The following mean nearest-neighbour distance and density of 20 crystals that contain lutetium were calculated with MACE at the MACE-MPA-0 level.

| crystal | mean nearest-neighbour distance (Å) | density (g/cm³) |
|---|---|---|
| LuMn6Sn6 (P6/mmm) | 2.7847 | 8.535 |
| Lu2Sc2Si3 (P-6m2) | 2.6634 | 4.940 |
| Lu5YAl2N2 (I4/mmm) | 2.5170 | 8.552 |
| LiLu4AlS8 (F-43m) | 2.4665 | 5.111 |
| LuZrN2 (R-3m) | 2.3177 | 9.690 |
| La6LuYO12 (R-3) | 2.3108 | 6.093 |
| LuSc2N3 (Immm) | 2.2730 | 6.973 |
| Lu2Co5RuB4 (Cmmm) | 2.2119 | 9.857 |
| LaLu2YO6 (P-3m1) | 2.2094 | 7.227 |
| La3Lu3Ga2O10 (Fmm2) | 2.1413 | 8.039 |
| KLuZr2O6 (Pmm2) | 2.1153 | 5.425 |
| LuScO3 (R-3) | 2.1076 | 6.988 |
| Lu6TaNbO14 (C2/m) | 2.0774 | 9.202 |
| LaLuMgO4 (I4mm) | 2.0498 | 7.495 |
| LuHfAlO5 (Amm2) | 1.9905 | 7.222 |
| LaLuAl2O6 (Pmma) | 1.9880 | 7.236 |
| LuYTa2O8 (C2) | 1.9739 | 8.463 |
| Lu2TaNbO8 (C2) | 1.9692 | 8.616 |
| NaLuTi2O6 (Amm2) | 1.9627 | 5.432 |
| LuTa2AlO8 (P2) | 1.9455 | 8.288 |

The density and the mean nearest-neighbour distance show no clear relation in this table. Similar densities (8.552 g/cm³ for Lu5YAl2N2, 8.616 g/cm³ for Lu2TaNbO8) come here with clearly different mean nearest-neighbour distances, 2.5170 Å and 1.9692 Å.